Calculated minimum direct gaps of crystals of three elements

For 15 crystals of three elements, the minimum direct gaps were calculated with PBE+D2, using ABINIT 10.8.3. The values are collected below. These values rest on structures relaxed earlier with PBE+D3(BJ). The column for mean atomic mass is taken from the formula alone.

```
crystal           mean atomic mass (u)  minimum direct gap (eV)
Ga2TeSe (R3m)                       87                      0.3
In3Se2S (Cm)                        89                      0.4
Mo2Te3Se (P3m1)                    109                      0.9
MoTeS (Cm)                          85                      1.0
Mo3Se2S4 (P1)                       64                      1.0
Ga3Se2S (Cm)                        67                      1.0
Mo2TeSe3 (P3m1)                     93                      1.1
Al3Ga5Se8 (P3m1)                    66                      1.2
Al2TeSe (R3m)                       65                      1.2
Al3Se2S (Cm)                        45                      1.4
ZrIN (R-3m)                         77                      1.8
Be3CS (P3m1)                        14                      2.1
AlB3N4 (Imm2)                       14                      2.8
Zr2Br5Cl3 (P1)                      69                      2.8
AlB7N8 (Cmm2)                       13                      4.0
```

Of the crystals in the table, AlB7N8 has the largest minimum direct gap, 4.0 eV, and Ga2TeSe the smallest, 0.3 eV. Sorting by mean atomic mass roughly sorts by minimum direct gap as well, but in the opposite direction. ZrIN and Mo3Se2S4 go the other way. Although the mean atomic mass of ZrIN is higher (77 u versus 64 u), its minimum direct gap of 1.8 eV is larger than the 1.0 eV found for Mo3Se2S4. Replacing one element by the next heavier one of its group lowers the minimum direct gap each time: Al3Se2S 1.4 eV, Ga3Se2S 1.0 eV, In3Se2S 0.4 eV.